### Point defects in crystals that contain silicon and their change in volume per atom and distance to the site's neighbours

For each of 12 point defects in crystals that contain silicon, the change in volume per atom and distance to the site's neighbours were calculated using PBE as implemented in CP2K 2026.2, and the results are collected in the following table.

```
crystal   crystal structure                                             defect  change in volume (%)  mean distance to neighbours (Å)
CoPtSi2              Pmc2_1                                             25% In                  9.09                             2.69
SiGe15                 P3m1                                           6.67% Bi                  5.72                             2.81
V3Si               P4_2/mmc  16.7% Ta, +1.5% biaxial strain in the (001) plane                  3.05                             2.78
CoSi2              fluorite                                           12.5% Pd                  2.82                             2.47
Si2Ge                    Pm                                           12.5% Ga                  1.59                             2.45
Si2GeC               Pmn2_1                                            12.5% B                  1.04                             2.01
WMo2Si6                C222                                           4.17% Al                  0.45                             2.65
Si                     Ia-3                                           3.12% As                  0.12                             2.46
SiGe5Sn2               P3m1                                              5% Ga                 -0.17                             2.56
NbNiSi         half-Heusler                                           12.5% Co                 -0.28                             2.44
TaSiC2                 P3m1  12.5% N, +4.5% biaxial strain in the (0001) plane                 -1.62                             2.05
SiGe3                 P-4m2                          B-doped, cell of 32 atoms                 -2.67                             2.16
```

There is a broad tendency for the change in volume per atom to increase with the distance to the site's neighbours: entries with a larger distance to the site's neighbours mostly show a larger change in volume per atom. SiGe5Sn2 with 5% Ga and Si2Ge with 12.5% Ga provide a counterexample. The distance to the site's neighbours of SiGe5Sn2 with 5% Ga is larger (2.56 Å against 2.45 Å), but the change in volume per atom of SiGe5Sn2 with 5% Ga is smaller (-0.17 % against 1.59 %). The change in volume per atom ranges from -2.67 % for B-doped SiGe3 to 9.09 % for CoPtSi2 with 25% In.